Calculated maximum gap near the Fermi level and maximum atomic spin moment for 14 point defects in crystals that contain oxygen follow. Method: optB86b-vdW, program: VASP 6.6.1. The crystal structures used here had been relaxed with PBE.

| crystal | crystal structure | defect | max. gap near the Fermi level (eV) | max. spin moment of an atom (μB) |
|---|---|---|---|---|
| ScAl3O6 | R3 | Al vacancy (site 2 of 3), cell of 39 atoms | 4.874 | 0.29 |
| LaYAl2O6 | R32 | La vacancy, cell of 39 atoms | 4.585 | 0.28 |
| ZrHf3O8 | Pmm2 | Hf vacancy (site 1 of 2), cell of 23 atoms | 3.533 | 0.58 |
| ZrO2 | Ccce | Nb-doped, +1.5% biaxial strain in the (110) plane, cell of 24 atoms | 3.138 | 0.80 |
| ScB3O6 | C2 | Pb-doped, cell of 40 atoms | 3.117 | 0.25 |
| YTaO4 | P2/c | Ta vacancy, cell of 23 atoms | 3.073 | 0.90 |
| Mg2TiGeO6 | R3 | Mg vacancy (site 2 of 2), cell of 39 atoms | 2.922 | 0.30 |
| SiGeO4 | Cc | Ge vacancy (site 1 of 2), cell of 23 atoms | 2.464 | 0.78 |
| ScNbO4 | Pmc2_1 | Sc vacancy, cell of 23 atoms | 2.463 | 0.45 |
| AlGa3O6 | Cm | Ga vacancy (site 2 of 3), cell of 39 atoms | 2.122 | 0.62 |
| MgZnO2 | R-3m | N-doped, cell of 28 atoms | 2.005 | 0.34 |
| BaPbS2O8 | Pmc2_1 | S vacancy (site 2 of 2), cell of 23 atoms | 1.931 | 0.78 |
| HfO2 | P2_1/c | P-doped, cell of 24 atoms | 1.745 | 0.31 |
| TaInSi2O8 | I-4m2 | Pb-doped, cell of 48 atoms | 1.647 | 0.31 |

Of all entries, the Al vacancy in ScAl3O6 shows the largest maximum gap near the Fermi level (4.874 eV) and Pb-doped TaInSi2O8 the smallest (1.647 eV). Sorting by maximum atomic spin moment gives no recognisable pattern in maximum gap near the Fermi level. The 3 crystals that contain aluminium have a mean maximum gap near the Fermi level of 3.860 eV. The others average 2.549 eV.